Calculated elastic constant C13, Poisson's ratio and bulk modulus for crystals of space group R-3m that contain platinum

Below are elastic constant C13, Poisson's ratio and bulk modulus of 12 crystals of space group R-3m that contain platinum. They come from PBEsol calculations run in the unnamed plane-wave code.

| crystal | C13 (GPa) | Poisson's ratio | bulk modulus (GPa) |
|---|---|---|---|
| Cs4PdPt | 10.11 | 0.32 | 12 |
| K4PdPt | 10.69 | 0.29 | 14 |
| Sc4GaPt3 | 91.22 | 0.37 | 132 |
| Pt4GeTe5 | 97.01 | 0.34 | 111 |
| Ta2Al3Pt | 117.27 | 0.24 | 192 |
| Ti2Co3Pt3 | 119.74 | 0.27 | 237 |
| PtSnO2 | 134.28 | 0.41 | 128 |
| Cu5Pt3 | 143.46 | 0.35 | 213 |
| Ti3Co4Pt | 143.48 | 0.36 | 219 |
| Pd5Pt3 | 175.38 | 0.37 | 237 |
| AuPt | 176.26 | 0.39 | 229 |
| Pt3Ru2 | 181.76 | 0.32 | 305 |

For the elastic constant C13, Cs4PdPt marks the low end of the table and Pt3Ru2 the high end. Crystals with a higher bulk modulus mostly have a higher elastic constant C13 as well. Ti2Co3Pt3 and Ti3Co4Pt go against the tendency. The bulk modulus is higher for Ti2Co3Pt3, at 237 GPa against 219 GPa. Its elastic constant C13 is still lower, at 119.74 GPa against 143.48 GPa.